We calculated the Young's modulus and Grüneisen parameter of 11 crystals of two elements with PBE in VASP 6.6.1. The table reports the results.

\begin{tabular}{lrr}
\hline
crystal & Young's modulus (GPa) & Grüneisen parameter at 300 K \\
\hline
BaB6 (Pm-3m) & 300.39 & 1.024 \\
CaB6 (Pm-3m) & 214.35 & 1.175 \\
TiB2 (P6/mmm) & 575.86 & 1.310 \\
HfB (rock salt) & 226.33 & 1.347 \\
ZrB2 (P6/mmm) & 526.59 & 1.362 \\
HfB2 (P6/mmm) & 552.46 & 1.397 \\
AlCo (CsCl type) & 272.52 & 1.696 \\
CaF2 (fluorite) & 98.76 & 1.853 \\
NaI (rock salt) & 21.76 & 1.882 \\
SnAs (rock salt) & 86.99 & 2.234 \\
PbF2 (fluorite) & 61.75 & 3.024 \\
\hline
\end{tabular}

At 3.024, the Grüneisen parameter of PbF2 is the largest in the table. At the other end stands BaB6, with 1.024. On the whole, the crystals with the larger Grüneisen parameter are those with the lower Young's modulus. Compare HfB2 with CaB6. The Grüneisen parameter is 1.397 for HfB2 and 1.175 for CaB6. The Young's modulus, however, is 552.46 GPa for HfB2 and 214.35 GPa for CaB6, so it is higher for HfB2. HfB and ZrB2 match closely in Grüneisen parameter, at 1.347 and 1.362 respectively. Their Young's moduli, 226.33 GPa and 526.59 GPa, do not.